## Table of effective electron mass, Young's modulus and transverse speed of sound for crystals of space group P-4m2

The table below lists the effective electron mass, Young's modulus and transverse speed of sound of 13 crystals of space group P-4m2, calculated with r2SCAN in the unnamed plane-wave code.

| crystal | electron mass (mₑ) | Young's modulus (GPa) | transverse speed of sound (km/s) |
|---|---|---|---|
| In2AsP | 0.04 | 81 | 2.475 |
| Cd2SeO | 0.07 | 44 | 1.593 |
| Al2BiAs | 0.07 | 85 | 2.565 |
| CuInS2 | 0.08 | 73 | 2.393 |
| LiGa3As2Se2 | 0.11 | 74 | 2.492 |
| Zn2TeSe | 0.12 | 70 | 2.231 |
| Zn2SeO | 0.13 | 92 | 2.443 |
| MgCdSe2 | 0.17 | 44 | 1.917 |
| ZnGeP2 | 0.17 | 136 | 3.631 |
| Al2SbAs | 0.19 | 95 | 3.079 |
| ZnSiP2 | 0.38 | 146 | 4.149 |
| Al3CuP2Te2 | 0.40 | 93 | 2.995 |
| Sc2PdPtSb2 | 0.83 | 143 | 2.590 |

- Taken as a whole, the table shows a tendency for the Young's modulus to be higher in crystals whose effective electron mass is larger.
- MgCdSe2 goes against this trend. Its effective electron mass is larger than that of Al2BiAs, 0.17 mₑ against 0.07 mₑ. Yet its Young's modulus is lower, 44 GPa against 85 GPa.
- At 0.83 mₑ, the effective electron mass of Sc2PdPtSb2 is the largest listed here. The smallest value, 0.04 mₑ, is that of In2AsP.